The table lists the interlayer binding energy, mean nearest-neighbour distance, density of states near the Fermi level and layer spacing of 8 sheets that contain sulfur, calculated with PBE+D3(BJ) in VASP.

\begin{tabular}{lrrrrr}
\hline
crystal & form & binding energy of the two layers (J/m²) & mean nearest-neighbour distance (Å) & DOS within 0.2 eV of the Fermi level (states/eV per atom) & layer spacing (Å) \\
\hline
HfTeS & parallel, S over Te & 0.28 & 2.662 & 0.337 & 7.102 \\
TaTeS & turned 180°, S over Te & 0.42 & 2.577 & 0.765 & 6.886 \\
TaSeS & parallel, Se over a hollow & 0.55 & 2.511 & 0.791 & 6.117 \\
TaS2 & turned 180°, S over Ta & 0.50 & 2.469 & 0.745 & 6.034 \\
TiSeS & parallel, S over Ti & 0.44 & 2.452 & 0.250 & 5.997 \\
NbSeS & turned 180°, Se over a hollow & 0.59 & 2.509 & 0.875 & 5.979 \\
NbS2 & turned 180°, S over a hollow & 0.57 & 2.466 & 0.830 & 5.811 \\
NbSO & turned 180°, O over Nb & 0.46 & 2.217 & 1.181 & 5.463 \\
\hline
\end{tabular}

Crystals with a larger layer spacing mostly have a lower density of states near the Fermi level. Compare TaTeS with TiSeS: layer spacing 6.886 Å against 5.997 Å, density of states near the Fermi level 0.765 states/eV per atom against 0.250 states/eV per atom. The layer spacing of TaTeS is larger, and still its density of states near the Fermi level is higher. The mean density of states near the Fermi level is 0.962 states/eV per atom among the 3 crystals that contain niobium and 0.578 states/eV per atom among the rest.